This table contains calculated density and mean nearest-neighbour distance for 18 crystals of space group I4/mcm. Method: PBEsol. Program: SIESTA. Unlike the other quantities, the mean atomic mass requires no calculation beyond the formula.

```
crystal,density (g/cm³),mean atomic mass (u),mean nearest-neighbour distance (Å)
CaTiO3,4.076,27,2.036
MgMnO3,4.492,25,1.919
SrTiO3,5.177,37,2.089
CaMoO3,5.196,37,2.076
ScInO3,5.420,42,2.111
SrZrO3,5.494,45,2.186
AlTlH4,5.645,39,1.913
CsAgF3,5.747,60,2.349
InSe,5.937,97,2.831
MnZnO3,5.975,34,1.901
InTe,6.468,121,3.023
MgRuSn4,7.669,100,2.843
TlS,7.677,118,2.777
SrHfO3,7.758,63,2.171
InRuSn4,8.277,115,2.892
TlSe,8.370,142,2.900
Mo2B,9.366,68,2.365
PdPb2,12.319,174,2.959
```

Of all entries, PdPb2 has the highest density, 12.319 g/cm³, and CaTiO3 the lowest density, 4.076 g/cm³. The table shows a tendency for the mean atomic mass to be higher in crystals whose density is higher. An exception is Mo2B: its density is higher than that of InTe (9.366 g/cm³ against 6.468 g/cm³), but its mean atomic mass is lower (68 u against 121 u). The lower density of InTe, despite its heavier atoms, follows from the space they occupy. The volume per atom is 31.119 Å³, compared with 11.980 Å³ for Mo2B. The series SrTiO3 5.177 g/cm³, SrZrO3 5.494 g/cm³, SrHfO3 7.758 g/cm³ shows the density rising at each step as the varied element moves down its group. InSe and MnZnO3 have nearly the same density (5.937 g/cm³ and 5.975 g/cm³), but their mean atomic mass differs clearly: 97 u and 34 u. Among the 8 crystals that contain oxygen, the density averages 5.449 g/cm³. The other crystals average 7.747 g/cm³.